### Calculated effective electron mass and volume per atom of crystals that contain chlorine

Calculated values of effective electron mass and volume per atom are tabulated for 13 crystals that contain chlorine. The method is rSCAN and the program VASP.

```
crystal             electron mass (mₑ)  volume per atom (Å³)
BaCl2 (fluorite)                   1.0                 32.71
CaCl2 (fluorite)                   0.8                 24.90
SrCl2 (fluorite)                   0.4                 28.37
KClO3 (P2_1/m)                     1.8                 16.66
LiTlCl3 (Fm-3m)                    0.3                 33.56
NaTlCl3 (Fm-3m)                    0.3                 33.66
Ba2SbCl (R-3m)                     0.4                 40.14
Ba2AsCl (R-3m)                     0.5                 36.66
PbCl2 (fluorite)                   0.5                 28.08
NaClO3 (P2_1/m)                    2.2                 13.40
CsTlCl3 (Fm-3m)                    0.3                 34.69
Ba2NaClO6 (Fm-3m)                  0.6                 12.93
CsPbBrCl2 (P4/mmm)                 0.2                 37.95
```

There is a general tendency for the volume per atom to decrease as the effective electron mass increases. The tendency does not hold for Ba2AsCl and LiTlCl3. Although Ba2AsCl has the larger effective electron mass of the two (0.5 mₑ, 0.3 mₑ), its volume per atom of 36.66 Å³ is larger than the 33.56 Å³ of LiTlCl3. Along CaCl2 24.90 Å³, SrCl2 28.37 Å³, BaCl2 32.71 Å³, where one element moves down its group, the volume per atom rises throughout. The mean volume per atom is 14.33 Å³ over the 3 crystals that contain oxygen and 33.07 Å³ over the remainder. The largest volume per atom belongs to Ba2SbCl (40.14 Å³) and the smallest to Ba2NaClO6 (12.93 Å³).